Below are calculated maximum shift of a host atom and outward shift of the neighbours for 20 point defects in crystals that contain magnesium. Method: PBEsol, program: VASP 6.6.1.

| crystal | crystal structure | defect | max. shift of a host atom (Å) | mean outward shift of neighbours (Å) |
|---|---|---|---|---|
| MgZnO2 | Cm | O vacancy (site 3 of 6), cell of 35 atoms | 0.27 | −0.2 |
| MgZnCd3Te5 | R3m | Zn-on-Cd antisite (site 1 of 3), cell of 30 atoms | 0.17 | −0.1 |
| Mg2Zn3SeS4 | R3m | Mg vacancy (next to 4 S), cell of 29 atoms | 0.15 | −0.1 |
| MgZn3S4 | P3m1 | Mg vacancy, cell of 31 atoms | 0.12 | −0.1 |
| MgMn3Te4 | P-4m2 | Mn-on-Mg antisite, cell of 32 atoms | 0.09 | −0.1 |
| MgW | Cmmm | Mg vacancy, −1.5% biaxial strain in the (001) plane, cell of 35 atoms | 0.41 | −0.1 |
| MgHgS2 | R3m | Mg vacancy, cell of 27 atoms | 0.22 | −0.1 |
| Mg3Zn4SeS6 | Cm | Mg vacancy (site 2 of 3), cell of 27 atoms | 0.11 | −0.1 |
| MgZn4O5 | R3m | O vacancy (site 4 of 5), cell of 29 atoms | 0.27 | −0.1 |
| MgTiO3 | R-3 | Ti-on-Mg antisite, cell of 40 atoms | 0.08 | −0.1 |
| RbMgBO3 | P6_3/mmc | Rb vacancy, cell of 35 atoms | 0.12 | −0.1 |
| Mg2Pb | CdI2 type | Mg-on-Pb antisite, cell of 27 atoms | 0.06 | 0.0 |
| MgCdS2 | P3m1 | Mg vacancy, cell of 35 atoms | 0.14 | 0.0 |
| Mg3CdF8 | P2/m | F vacancy (site 3 of 4), cell of 23 atoms | 2.69 | 0.0 |
| YMg2 | P6_3/mmc | Y vacancy, cell of 35 atoms | 0.05 | 0.0 |
| Mg14SnSb | Amm2 | Sb-on-Mg antisite (site 5 of 7), cell of 32 atoms | 0.20 | 0.0 |
| MgTi2NiO6 | R3 | Mg-on-Ti antisite (site 1 of 2), cell of 40 atoms | 0.17 | 0.1 |
| Mg2TiO4 | Imma | Mg vacancy (4-fold site), cell of 27 atoms | 0.19 | 0.1 |
| MgGa4CdO8 | F-43m | Cd-on-Ga antisite, cell of 28 atoms | 0.24 | 0.2 |
| Mg2SiSnN4 | I-4 | Sn-on-Si antisite, cell of 32 atoms | 0.27 | 0.3 |

The maximum shift of a host atom runs from 0.05 Å for the Y vacancy in YMg2 up to 2.69 Å for the F vacancy in Mg3CdF8. There is no clear trend linking outward shift of the neighbours to maximum shift of a host atom among these crystals.